Table of volume per atom, minimum optical phonon frequency and maximum zone-centre phonon frequency without LO shift for crystals of space group P-3m1

In this round I calculated volume per atom, minimum optical phonon frequency and maximum zone-centre phonon frequency without LO shift for 14 crystals of space group P-3m1 using LAMMPS 22 Jul 2025 with EAM, and I list the values here.

| crystal | volume per atom (Å³) | min. optical phonon at Γ (cm⁻¹) | max. phonon at Γ, no LO shift (cm⁻¹) |
|---|---|---|---|
| Fe3Co2Ni | 11.4 | 136 | 286 |
| Cu5Pt | 12.2 | 41 | 272 |
| Co3Ni2Ag | 12.3 | 45 | 302 |
| Fe5Pd | 12.5 | 50 | 252 |
| Ni2Pd | 12.5 | 84 | 259 |
| Co2Pd | 12.6 | 92 | 268 |
| Al5Cu | 16.1 | 26 | 283 |
| Fe2Pd | 12.9 | 83 | 245 |
| Co3Pt2 | 12.9 | 31 | 315 |
| Fe3Co2Pd | 11.9 | 133 | 287 |
| Al2Co | 13.4 | 172 | 341 |
| AlCu2Pt | 13.2 | 57 | 279 |
| Fe8Ni3Pt | 11.7 | 24 | 280 |
| Fe3Co2Pt | 11.5 | 121 | 294 |

I looked for a trend between minimum optical phonon frequency and volume per atom but found none that is clear in these data. Of the crystals in the table, Al2Co has the highest minimum optical phonon frequency (172 cm⁻¹) and Fe8Ni3Pt the lowest minimum optical phonon frequency (24 cm⁻¹).